The table lists density, mean nearest-neighbour distance and band gap for 9 crystals that contain lead, calculated with optB88-vdW in CP2K. Mean atomic masses come from the chemical formulas, not from the calculations.

| crystal | density (g/cm³) | mean nearest-neighbour distance (Å) | mean atomic mass (u) | band gap (eV) |
|---|---|---|---|---|
| CsPbI2Br (Pmmm) | 4.81 | 3.345 | 134.8 | 2.3 |
| ZrPbS3 (R3m) | 5.14 | 2.636 | 78.9 | 0.0 |
| SnPbI4 (R-3m) | 5.27 | 3.282 | 138.9 | 2.0 |
| HgPbSe2 (P-6m2) | 6.64 | 2.761 | 141.4 | 0.0 |
| PbTiO3 (I4/m) | 6.68 | 1.932 | 60.6 | 2.4 |
| SnPbTe2 (P4/mmm) | 6.81 | 3.284 | 145.3 | 0.3 |
| HfMoPb2S4 (P-6m2) | 7.33 | 2.587 | 102.1 | 0.0 |
| Pb5Te2SeS2 (I4mm) | 7.34 | 2.955 | 143.4 | 0.8 |
| AlPd3Pb2Br2 (Imm2) | 7.43 | 2.722 | 115.1 | 0.0 |

As a rule, where the mean atomic mass is higher, the mean nearest-neighbour distance is larger too. Not every pair follows the rule. The mean atomic mass of Pb5Te2SeS2 is higher than that of CsPbI2Br, 143.4 u against 134.8 u, yet its mean nearest-neighbour distance, 2.955 Å, is smaller than that of CsPbI2Br, 3.345 Å. Of all entries, PbTiO3 shows the smallest mean nearest-neighbour distance, 1.932 Å, and CsPbI2Br the largest mean nearest-neighbour distance, 3.345 Å.

These calculations do not show whether all of these crystals can be made. Some exist only on paper.